This entry collects the minimum direct gap and mean nearest-neighbour distance of 13 crystals of three elements. All values come from PBE calculations run in VASP 6.6.1.

```
crystal,structure,minimum direct gap (eV),mean nearest-neighbour distance (Å)
RbNaSe,half-Heusler,1.89,3.29
ZrSnS4,Pc,0.73,2.57
NaAuSe,Cmme,2.13,2.54
Ga2InP3,P3m1,0.78,2.41
AlGa6P7,R3m,1.62,2.38
YInO3,R32,2.70,2.20
HfSn3O8,R-3,1.82,2.11
CaRh2O4,spinel,1.37,2.10
CaPtF6,R-3,2.51,2.00
ZrHf3O8,Cm,4.91,2.00
Al3InN4,Cm,2.14,1.93
Al7BN8,P3m1,3.92,1.83
Al3BN4,Cm,3.82,1.74
```

Of the crystals in the table, RbNaSe has the largest mean nearest-neighbour distance, at 3.29 Å, and Al3BN4 has the smallest, at 1.74 Å. There is a broad tendency for the minimum direct gap to move opposite to the mean nearest-neighbour distance, so that a larger mean nearest-neighbour distance mostly comes with a smaller minimum direct gap. Among the crystals that break the pattern are NaAuSe and CaRh2O4, where a larger mean nearest-neighbour distance for NaAuSe (2.54 Å against 2.10 Å) goes with a larger minimum direct gap (2.13 eV against 1.37 eV).